The maximum atomic spin moment and gap between filled and empty levels of point defects in crystals that contain oxygen

The table below lists the maximum atomic spin moment and gap between filled and empty levels of 13 point defects in crystals that contain oxygen. All values were calculated with r2SCAN using GPAW. All calculations were performed on structures that had been relaxed with PBE beforehand.

```
crystal,crystal structure,defect,max. spin moment of an atom (μB),gap between filled and empty levels (eV)
MgTi2O5,Cmcm,"Mg vacancy, cell of 47 atoms",0.2,0.000
MgZn7O8,Pm,14.3% Cu,0.6,0.000
ZrHfTi2O8,Cmm2,"Ti vacancy (site 1 of 2), cell of 23 atoms",0.4,0.000
Y2O3,R-3c,"Y vacancy, cell of 29 atoms",0.4,0.000
HfTiPb2O6,Pmm2,8.33% Cl,0.7,0.019
MgZnW2O8,P2,"W vacancy (site 1 of 2), cell of 23 atoms",0.7,0.078
ScNbPb2O6,Amm2,16.7% N,0.3,0.123
NaLiN2O6,R-3,"Cd-doped, cell of 40 atoms",0.1,0.198
V2O5,Pnma,"O vacancy (site 1 of 4), cell of 27 atoms",0.8,0.280
SiO2,Pna2_1,"Cu interstitial, cell of 25 atoms",0.2,0.409
LaYO3,Cm,"H interstitial, cell of 31 atoms",0.0,0.444
LaScNb2O8,I-4,"Cu interstitial, cell of 25 atoms",0.5,0.474
HfTiO4,Pmn2_1,"Hf vacancy, cell of 23 atoms",0.7,1.187
```

For these crystals, knowledge of the maximum atomic spin moment gives no clear indication of the gap between filled and empty levels.